**Calculated maximum gap near the Fermi level and defect formation energy across point defects in crystals that contain chlorine**

For 13 point defects in crystals that contain chlorine, the maximum gap near the Fermi level and defect formation energy listed here were calculated with PBE, using CP2K 2026.2.

| crystal | crystal structure | defect | max. gap near the Fermi level (eV) | defect formation energy (eV) |
|---|---|---|---|---|
| KCl | Immm | Cl vacancy, −1% biaxial strain in the (110) plane, cell of 31 atoms | 4.080 | 4.7 |
| Ca3PCl3 | Pm-3m | Cl vacancy, cell of 27 atoms | 1.207 | 4.6 |
| NaLiBrCl | R3m | Br vacancy, cell of 27 atoms | 3.458 | 4.1 |
| NaAg3Br2Cl2 | P4mm | Cl vacancy (next to 2 Ag and 4 Na), cell of 31 atoms | 0.710 | 3.4 |
| LuBi2ClO4 | P4/mmm | Cl vacancy, cell of 31 atoms | 0.822 | 3.1 |
| Ag4Br3Cl | Pm-3m | H interstitial, cell of 33 atoms | 1.076 | 1.5 |
| Cs2KScCl6 | Fm-3m | K-on-Cs antisite, cell of 30 atoms | 4.007 | 0.5 |
| Cs4TiGeCl12 | R-3m | O interstitial, cell of 37 atoms | 1.974 | 0.4 |
| BaCl2 | Pnma | Cl vacancy (12-fold site), cell of 23 atoms | 4.005 | 0.4 |
| Na4Li2MnCl8 | I4/mmm | Na-on-Li antisite, cell of 30 atoms | 2.669 | -0.1 |
| Li2BrCl | R-3m | Cl-on-Br antisite, cell of 28 atoms | 5.062 | -0.5 |
| AgCl | rock salt | Ag vacancy, cell of 31 atoms | 1.080 | -0.6 |
| LiPdClO6 | P312 | Pd interstitial, cell of 28 atoms | 0.229 | -2.0 |

With 5.062 eV, the Cl-on-Br antisite in Li2BrCl has the largest maximum gap near the Fermi level in the table, and the Pd interstitial in LiPdClO6 has the smallest, at 0.229 eV. Within this set, knowing the maximum gap near the Fermi level gives no clear indication of the defect formation energy. The Cl vacancy in KCl and the K-on-Cs antisite in Cs2KScCl6 have nearly the same maximum gap near the Fermi level (4.080 eV and 4.007 eV) but clearly different defect formation energies (4.7 eV and 0.5 eV).